### Results for crystals that contain nitrogen: transverse speed of sound and volume per atom

Here are 10 crystals that contain nitrogen with their transverse speed of sound and volume per atom, calculated with PET-OMat-S using UPET 0.3.1. The mean atomic mass in the table is not a calculated result. It follows directly from the formula.

```json
[
  {"crystal": "Sc5ZrN6 (C2/m)", "mean atomic mass (u)": 33.3, "transverse speed of sound (km/s)": 5.8, "volume per atom (Å³)": 11.61},
  {"crystal": "YSc2N3 (Immm)", "mean atomic mass (u)": 36.8, "transverse speed of sound (km/s)": 5.3, "volume per atom (Å³)": 12.63},
  {"crystal": "YSc2N3 (P-3m1)", "mean atomic mass (u)": 36.8, "transverse speed of sound (km/s)": 5.2, "volume per atom (Å³)": 12.58},
  {"crystal": "YSc2Ga2InN6 (Cm)", "mean atomic mass (u)": 43.1, "transverse speed of sound (km/s)": 3.5, "volume per atom (Å³)": 11.89},
  {"crystal": "Al5Ga3As5N3 (Cm)", "mean atomic mass (u)": 47.5, "transverse speed of sound (km/s)": 3.1, "volume per atom (Å³)": 19.00},
  {"crystal": "YSc2In2N5 (C2/m)", "mean atomic mass (u)": 47.8, "transverse speed of sound (km/s)": 3.9, "volume per atom (Å³)": 12.76},
  {"crystal": "ZrNb2MoN4 (P3m1)", "mean atomic mass (u)": 53.6, "transverse speed of sound (km/s)": 4.4, "volume per atom (Å³)": 11.18},
  {"crystal": "ZrHfNb2N4 (Pmm2)", "mean atomic mass (u)": 63.9, "transverse speed of sound (km/s)": 3.9, "volume per atom (Å³)": 11.40},
  {"crystal": "Co2IN (P3m1)", "mean atomic mass (u)": 64.7, "transverse speed of sound (km/s)": 1.9, "volume per atom (Å³)": 15.23},
  {"crystal": "Hf5SnN6 (C2/m)", "mean atomic mass (u)": 91.3, "transverse speed of sound (km/s)": 2.7, "volume per atom (Å³)": 12.38}
]
```

Looking at transverse speed of sound, Sc5ZrN6 comes out highest at 5.8 km/s and Co2IN lowest at 1.9 km/s. Crystals with a higher mean atomic mass mostly have a lower transverse speed of sound, though not in every case. ZrNb2MoN4 and YSc2Ga2InN6 go the other way. The mean atomic mass is 53.6 u for ZrNb2MoN4 and 43.1 u for YSc2Ga2InN6, so higher for ZrNb2MoN4, but the transverse speed of sound of ZrNb2MoN4 is higher, 4.4 km/s against 3.5 km/s. Taking the 5 crystals that contain scandium, the mean transverse speed of sound is 4.7 km/s, against 3.2 km/s for the rest.